This memo covers 10 crystals of two elements. For each one the table gives density, volume per atom and maximum zone-centre phonon frequency without LO shift, as calculated with AM05 in Quantum ESPRESSO.

```
crystal               density (g/cm³)  volume per atom (Å³)  max. phonon at Γ, no LO shift (cm⁻¹)
CsBr (CsCl type)                 4.34                40.728                                 55.97
CdTe (wurtzite)                  5.71                34.880                                141.08
Au2Pb (cubic Laves)             15.90                20.931                                184.77
InPt3 (Cu3Au type)              18.33                15.853                                190.90
Ir2Sb (antifluorite)            15.67                17.882                                229.46
CdS (wurtzite)                   4.78                25.094                                290.98
NbP (I4_1md)                     6.65                15.473                                390.96
PtO (P4_2/mmc)                  13.78                12.714                                636.19
SiC (zinc blende)                3.21                10.373                                787.50
GeO2 (rutile)                    6.10                 9.496                                809.11
```

In most cases a higher maximum zone-centre phonon frequency without LO shift goes along with a smaller volume per atom. CdS goes against this: its maximum zone-centre phonon frequency without LO shift is higher than that of InPt3 (290.98 cm⁻¹ against 190.90 cm⁻¹), yet its volume per atom is larger (25.094 Å³ against 15.853 Å³).